**Crystals of four elements: Debye temperature and elastic constant C44**

Here are 11 crystals of four elements. We calculated their Debye temperature and elastic constant C44 with PET-OMat-S+D3(BJ), using UPET 0.3.1.

```
crystal     structure  elastic Debye temperature (K)  C44 (GPa)
Sc4CdAs4S         R3m                            115          3
CsNaPb2Br6     P4/mmm                            138          4
MgSn2I3Br3      P-31m                            155         17
Mg6Te2Se3S       P3m1                            211         10
GaIn5As5P        P3m1                            250         24
Hf2AgIrSn2        R3m                            252         46
Zn3CdSeS3         R3m                            287         23
MgZn2SeS2        P3m1                            300         18
SrGaGeH          P3m1                            358         45
ScInCu2O4        R-3m                            377         16
YScInN3          P3m1                            568         86
```

Put the Debye temperature next to the elastic constant C44. Mostly, when one goes up, so does the other. Here's an exception. The Debye temperature of ScInCu2O4, 377 K, is higher than the 250 K of GaIn5As5P. Even so, the elastic constant C44 of ScInCu2O4 is lower: 16 GPa, where GaIn5As5P has 24 GPa. Which crystal has the highest Debye temperature? That's YScInN3, at 568 K. The lowest belongs to Sc4CdAs4S, at 115 K.